For this exercise we calculated the band gaps of 14 crystals that contain oxygen with LDA, using FLEUR, and collected the results in the table. Mind that the mean atomic mass was not calculated in the same sense as the other columns: it is fixed by the chemical formula.

| crystal | structure | mean atomic mass (u) | band gap (eV) |
|---|---|---|---|
| Ba2TaBiO6 | I4/m | 76 | 2.571 |
| HfTiPb2O6 | P4/m | 74 | 2.087 |
| ZrTiPb2O6 | P4mm | 65 | 1.623 |
| Ba4Zr3PbO12 | Im-3m | 61 | 2.511 |
| HfGeO4 | Cmmm | 53 | 1.641 |
| SnO2 | I4_1/amd | 50 | 1.695 |
| SnO2 | fluorite | 50 | 0.281 |
| Sr2HfTiO6 | P4/m | 50 | 2.456 |
| Ba2ScGaO4F2 | I4/mmm | 49 | 3.508 |
| BaTiO3 | cubic perovskite | 47 | 1.794 |
| ZrO2 | P2_1/c | 41 | 3.578 |
| Li2HfO3 | C2/m | 40 | 3.985 |
| AlInO3 | cubic perovskite | 38 | 0.000 |
| Ga2O3 | P-3m1 | 37 | 2.314 |

The band gap does not follow the mean atomic mass in any recognisable way in this set. The band gap ranges from 0.000 eV for AlInO3 to 3.985 eV for Li2HfO3.